### Electron affinity, ionisation energy and minimum direct gap for a set of films with (001) faces

Calculations with r2SCAN in GPAW 26.7.0 provided the electron affinity, ionisation energy and minimum direct gap of 12 films with (001) faces, which are summarized in the table below. The geometries were taken from an earlier relaxation with PBEsol.

```
crystal	crystal structure	film	electron affinity (eV)	ionisation energy (eV)	minimum direct gap (eV)
Li2Cu4S3(001)	–	8 Å, Li at the surface	2.4	3.11	0.72
YN(001)	–	7 Å, Y at the surface	2.6	3.27	0.71
KH(001)	–	11 Å, K at the surface	0.4	4.03	4.07
NaH(001)	rock salt	7.2 Å	0.6	4.37	4.81
PbSe(001)	rock salt	9.3 Å	3.6	4.49	0.94
PbTe(001)	rock salt	9.6 Å	3.6	4.56	0.97
Cu2S(001)	–	8 Å, Cu at the surface	3.5	4.66	1.59
GaN(001)	–	8 Å, Ga at the surface	4.1	4.86	2.33
Ge(001)	P4_32_12	10.5 Å, H-capped	3.8	5.26	1.64
AgCl(001)	rock salt	10.9 Å	4.0	5.62	2.74
InAuCl2(001)	–	9 Å, Au at the surface	3.6	6.57	3.41
BiVO4(001)	I4_1/a	5.8 Å	4.6	7.57	3.02
```

The largest electron affinity in the table belongs to BiVO4(001), at 4.6 eV, and the smallest to KH(001), at 0.4 eV. The electron affinity and the ionisation energy tend to rise together: a larger electron affinity usually comes with a higher ionisation energy. An exception is found in GaN(001) and InAuCl2(001). The electron affinity is 4.1 eV for GaN(001) and 3.6 eV for InAuCl2(001), so GaN(001) has the larger electron affinity, while its ionisation energy, 4.86 eV, is lower than that of InAuCl2(001), 6.57 eV. The same kind of deviation is seen between Li2Cu4S3(001) and KH(001). The electron affinity of Li2Cu4S3(001) is larger than that of KH(001) (2.4 eV and 0.4 eV), and yet the ionisation energy of Li2Cu4S3(001) is lower, at 3.11 eV against 4.03 eV.